For 7 crystals of space group P-3m1 that contain nitrogen, the table reports the elastic constant C12 and formation energy. All entries come from PBEsol calculations that we run in VASP 6.6.1.

<table>
<tr><th>crystal</th><th>C12 (GPa)</th><th>formation energy (eV/atom)</th></tr>
<tr><td>LaSc2N3</td><td>95.22</td><td>−1.72</td></tr>
<tr><td>Sc5InN6</td><td>108.40</td><td>−1.70</td></tr>
<tr><td>Li6NCl3</td><td>23.49</td><td>−1.31</td></tr>
<tr><td>Ti3C2N</td><td>141.94</td><td>−1.29</td></tr>
<tr><td>Zr2SiN3</td><td>153.17</td><td>−1.26</td></tr>
<tr><td>ZrNb2MoN4</td><td>204.23</td><td>−1.12</td></tr>
<tr><td>YIn5N6</td><td>109.31</td><td>−0.20</td></tr>
</table>

The formation energy and the elastic constant C12 follow a common trend: where the formation energy is higher, the elastic constant C12 is usually higher too. Compared with Zr2SiN3, YIn5N6 has a higher formation energy (−0.20 eV/atom against −1.26 eV/atom), yet a lower elastic constant C12 (109.31 GPa against 153.17 GPa), contrary to the trend. Although the formation energy of Li6NCl3 (−1.31 eV/atom) is close to that of Ti3C2N (−1.29 eV/atom), their elastic constant C12 differs clearly, at 23.49 GPa and 141.94 GPa. With 204.23 GPa, ZrNb2MoN4 reaches the highest elastic constant C12 of the set. Li6NCl3 marks the other end with 23.49 GPa.